# Crystals of two elements and their calculated volume per atom and density

We calculated the volume per atom and density of 10 crystals of two elements with PBEsol as implemented in VASP, and the table that follows reports the values obtained. The column giving the mean atomic mass is determined by the formula of each crystal rather than by the calculations.

| crystal | mean atomic mass (u) | volume per atom (Å³) | density (g/cm³) |
|---|---|---|---|
| CsRe (zinc blende) | 159.56 | 30.2 | 8.768 |
| GdCd (CsCl type) | 134.83 | 25.6 | 8.732 |
| WS2 (fluorite) | 82.65 | 16.3 | 8.410 |
| CdO2 (CdI2 type) | 48.14 | 11.8 | 6.780 |
| SnS (Cmcm) | 75.38 | 23.0 | 5.452 |
| CsI (Pm) | 129.91 | 47.6 | 4.530 |
| ZnS (P6_3mc) | 48.72 | 19.2 | 4.207 |
| RbCl (CsCl type) | 60.46 | 29.5 | 3.408 |
| CsK3 (Cu3Au type) | 62.55 | 80.1 | 1.297 |
| K16H (Pm) | 36.86 | 67.3 | 0.909 |

At the upper end of the density values stands CsRe with 8.768 g/cm³, and at the lower end stands K16H with 0.909 g/cm³. Crystals with a higher density tend to have a higher mean atomic mass as well, although the trend is not strict. One pair that departs from this trend is CdO2 and CsK3. Although the density of CdO2 is higher (6.780 g/cm³ compared with 1.297 g/cm³), its mean atomic mass of 48.14 u is lower than the 62.55 u found for CsK3. For CsK3, the mean atomic mass is higher than for CdO2, yet the density is lower. The reason lies in the volume per atom: 80.1 Å³ for CsK3 against 11.8 Å³ for CdO2. Because density is the mean atomic mass divided by this volume, the roomier packing decides the comparison.